### Maximum atomic spin moment and maximum gap near the Fermi level, point defects in crystals that contain hafnium

For 12 point defects in crystals that contain hafnium, maximum atomic spin moment and maximum gap near the Fermi level as calculated with PBE using VASP. Structures were relaxed beforehand with PBEsol.

| crystal | crystal structure | defect | max. spin moment of an atom (μB) | max. gap near the Fermi level (eV) |
|---|---|---|---|---|
| ZrHf2Si3N8 | P1 | N vacancy (site 1 of 8), cell of 27 atoms | 0.100 | 0.777 |
| HfGe2N4 | R3m | Hf vacancy (6-fold site), cell of 27 atoms | 0.000 | 0.847 |
| HfSeS | – | Se vacancy, sheet, cell of 35 atoms | 0.000 | 0.996 |
| ZrHfSO3 | Pmm2 | Zr interstitial, cell of 25 atoms | 0.008 | 1.294 |
| HfTi3O8 | Cmmm | Ti vacancy (site 1 of 2), cell of 23 atoms | 0.438 | 2.136 |
| HfSi2SnO8 | I-4m2 | B-doped, cell of 36 atoms | 0.185 | 2.534 |
| ZrHfO4 | P-4m2 | 12.5% N, −1% biaxial strain in the (001) plane | 0.436 | 2.928 |
| HfTiO4 | Pmn2_1 | Sc-doped, cell of 24 atoms | 0.117 | 3.440 |
| Hf2GeO6 | C222 | B-doped, cell of 36 atoms | 0.183 | 3.847 |
| HfO2 | P4_2/nmc | Hf vacancy, cell of 47 atoms | 0.515 | 3.883 |
| Zr3HfO8 | I-42m | Ta-doped, cell of 24 atoms | 0.613 | 3.903 |
| ZrHfSi2O8 | I-4m2 | Zr vacancy, cell of 47 atoms | 0.266 | 4.475 |

Where maximum atomic spin moment is larger, maximum gap near the Fermi level is mostly larger as well. The Ti vacancy in HfTi3O8 and B-doped Hf2GeO6 go against this. The Ti vacancy in HfTi3O8 has the larger maximum atomic spin moment (0.438 μB against 0.183 μB) but a smaller maximum gap near the Fermi level (2.136 eV against 3.847 eV). Mean maximum gap near the Fermi level: 3.160 eV for the 9 crystals that contain oxygen, 0.873 eV for the rest.